## Electron affinity, ionisation energy and band gap of films with (001) faces

The table lists the electron affinity, ionisation energy and band gap of 10 films with (001) faces. All values were calculated with PBE+D3 in CP2K. The atomic positions and cells had already been relaxed with PBE.

```
crystal        crystal structure                    film  electron affinity (eV)  ionisation energy (eV)  band gap (eV)
AlPO4(001)                  P2_1                   4.5 Å                   2.717                   8.239          5.522
SiGeO4(001)               P2_1/c                   4.7 Å                   4.223                   8.234          4.011
SiO2(001)                      –   9 Å, O at the surface                   4.603                   8.111          3.508
KClO4(001)                  Pnma                   7.4 Å                   1.945                   7.402          5.457
Si5S2O8(001)                   –   9 Å, S at the surface                   4.244                   7.070          2.826
Si5Se2O8(001)                  –  9 Å, Se at the surface                   4.061                   6.434          2.374
SrSnO3(001)                 Pnma                   8.7 Å                   4.982                   5.995          1.012
Si5Te2O8(001)                  –  9 Å, Te at the surface                   4.046                   5.561          1.515
AgP2(001)                 P2_1/c                  18.1 Å                   4.997                   5.267          0.270
ZnAs(001)                   Pbca                  11.5 Å                   4.119                   4.687          0.568
```

The ionisation energy and the band gap mostly rise together. A crystal with a higher ionisation energy usually has a larger band gap. Not every pair follows the trend. Take SiGeO4(001) and KClO4(001), with an ionisation energy of 8.234 eV and 7.402 eV. The band gap values are 4.011 eV and 5.457 eV. So the band gap of SiGeO4(001) is smaller, against the trend. AlPO4(001) has the largest band gap in the table, 5.522 eV. The smallest band gap belongs to AgP2(001), with 0.270 eV.